### Calculated volume per atom and maximum zone-centre phonon frequency without LO shift of crystals of space group Fm-3m

The table lists the volume per atom and maximum zone-centre phonon frequency without LO shift of 11 crystals of space group Fm-3m, calculated with PBEsol in GPAW 26.7.0.

```
crystal    volume per atom (Å³)  max. phonon at Γ, no LO shift (cm⁻¹)
Ag2SnBr6                  28.68                                   231
Cs2ZrCl6                  30.63                                   318
Cs2GeI6                   40.35                                   163
CsGaCl3                   27.68                                   255
Li3Au                     15.30                                   376
Li3Hg                     17.09                                   359
NaSbF6                    18.35                                   628
V3Ru                      12.97                                   303
Ba2HgTeO6                 15.01                                   694
Cr3Si                     11.28                                   390
K2TaSbO6                  12.54                                   869
```

The volume per atom broadly decreases as the maximum zone-centre phonon frequency without LO shift increases across the table. Compared with V3Ru, NaSbF6 has a higher maximum zone-centre phonon frequency without LO shift (628 cm⁻¹ against 303 cm⁻¹) but a larger volume per atom (18.35 Å³ against 12.97 Å³), contrary to the trend.